# Band gap, electron affinity and ionisation energy for films with (100) faces that contain oxygen

Below are the band gap, electron affinity and ionisation energy of 8 films with (100) faces that contain oxygen. These were computed, not measured. We used PBE as run in GPAW. Before these calculations, the structures were relaxed with PBEsol.

| crystal | crystal structure | film | band gap (eV) | electron affinity (eV) | ionisation energy (eV) |
|---|---|---|---|---|---|
| SiO2(100) | P4_12_12 | 7.6 Å | 5.707 | 2.28 | 8.0 |
| TiO2(100) | P4_2/mnm | 9.2 Å | 2.481 | 5.20 | 7.7 |
| TiSiO4(100) | Cmmm | 15.6 Å | 1.003 | 6.49 | 7.5 |
| CdSO4(100) | Pmn2_1 | 6.5 Å | 3.003 | 4.47 | 7.5 |
| AlGaO3(100) | C2/m | 17.7 Å | 3.287 | 3.76 | 7.0 |
| LaTaSi2O8(100) | I-4m2 | 3.4 Å | 1.853 | 4.81 | 6.7 |
| Y2Si3N4O3(100) | P-42_1m | 3.8 Å | 2.573 | 2.40 | 5.0 |
| ZrO2(100) | P4_2/nmc | 5.4 Å | 2.548 | 2.13 | 4.7 |

Band gap and electron affinity tended to move in opposite directions. A larger band gap usually came with a smaller electron affinity. An exception appeared with AlGaO3(100). Its band gap of 3.287 eV exceeded the 2.548 eV of ZrO2(100). Its electron affinity of 3.76 eV was nonetheless larger than that of ZrO2(100), which was 2.13 eV. The electron affinity was largest for TiSiO4(100) (6.49 eV) and smallest for ZrO2(100) (2.13 eV).